## Sheets that contain selenium: density of states near the Fermi level and work function

So we have 14 sheets that contain selenium. For each, the table shows the density of states near the Fermi level and work function, calculated with optB86b-vdW. The code was VASP. Before these runs, the structures had already been relaxed, using PBE+D3(BJ).

<table>
<tr><th>crystal</th><th>form</th><th>DOS within 0.2 eV of the Fermi level (states/eV per atom)</th><th>work function (eV)</th></tr>
<tr><td>GeSnSe4</td><td>4 layers</td><td>0.13</td><td>5.825</td></tr>
<tr><td>Zr3TaSe8</td><td>single layer</td><td>0.32</td><td>5.189</td></tr>
<tr><td>HfNbSe4</td><td>single layer</td><td>0.44</td><td>5.132</td></tr>
<tr><td>ZrHfTaSe6</td><td>2 layers</td><td>0.33</td><td>5.124</td></tr>
<tr><td>TaSe2</td><td>single layer</td><td>0.62</td><td>4.815</td></tr>
<tr><td>TiSe2</td><td>3 layers</td><td>0.30</td><td>5.516</td></tr>
<tr><td>ZrTeSe</td><td>single layer</td><td>0.27</td><td>5.030</td></tr>
<tr><td>W4Te7Se</td><td>single layer</td><td>0.20</td><td>4.489</td></tr>
<tr><td>Ta2PdSe5</td><td>2 layers</td><td>0.19</td><td>5.204</td></tr>
<tr><td>NbSe2</td><td>3 layers</td><td>0.87</td><td>5.755</td></tr>
<tr><td>VSbSe4</td><td>single layer</td><td>0.69</td><td>5.482</td></tr>
<tr><td>ReMoSe2S2</td><td>2 layers</td><td>0.41</td><td>4.692</td></tr>
<tr><td>TaSnSe4</td><td>single layer</td><td>0.43</td><td>5.438</td></tr>
<tr><td>TiSnSe2S2</td><td>2 layers</td><td>0.24</td><td>6.057</td></tr>
</table>

Sort by the density of states near the Fermi level and look at the work function. It jumps around. No clear relation. The density of states near the Fermi level runs from 0.13 states/eV per atom for GeSnSe4 up to 0.87 states/eV per atom for NbSe2.